## Comparing band gap, linear thermal expansion coefficient at 300 K and transverse speed of sound among crystals that contain beryllium

For 7 crystals that contain beryllium, the band gap, linear thermal expansion coefficient at 300 K and transverse speed of sound were computed with PBEsol. The program used was Quantum ESPRESSO 7.5. The table summarises the results. The column of mean atomic masses requires no calculation of this kind, since it is determined by the formula alone.

| crystal | structure | band gap (eV) | linear thermal expansion at 300 K (×10⁻⁶/K) | mean atomic mass (u) | transverse speed of sound (km/s) |
|---|---|---|---|---|---|
| BeO | wurtzite | 7.52 | 4.34 | 12.51 | 7.1 |
| ZnBeS2 | R3m | 2.68 | 6.96 | 34.63 | 3.6 |
| Ti2BeRu | P4/mmm | 0.00 | 7.36 | 51.45 | 3.7 |
| Zn3BeSe4 | P-43m | 1.86 | 7.34 | 65.13 | 2.5 |
| BeCdTeSe | Pmm2 | 0.96 | 7.44 | 82.00 | 2.1 |
| HfBe | CsCl type | 0.00 | 7.42 | 93.75 | 2.6 |
| BeAu | CsCl type | 0.00 | 16.09 | 102.99 | 2.0 |

The linear thermal expansion coefficient at 300 K ranges from 4.34 ×10⁻⁶/K for BeO to 16.09 ×10⁻⁶/K for BeAu. In most cases, a crystal whose linear thermal expansion coefficient at 300 K is larger also has a mean atomic mass that is higher. The trend does not hold for Ti2BeRu and Zn3BeSe4. Although the linear thermal expansion coefficient at 300 K of Ti2BeRu is larger (7.36 ×10⁻⁶/K compared with 7.34 ×10⁻⁶/K), its mean atomic mass of 51.45 u is lower than the 65.13 u of Zn3BeSe4. A similar linear thermal expansion coefficient at 300 K does not imply a similar mean atomic mass, as Ti2BeRu (7.36 ×10⁻⁶/K, 51.45 u) and HfBe (7.42 ×10⁻⁶/K, 93.75 u) show.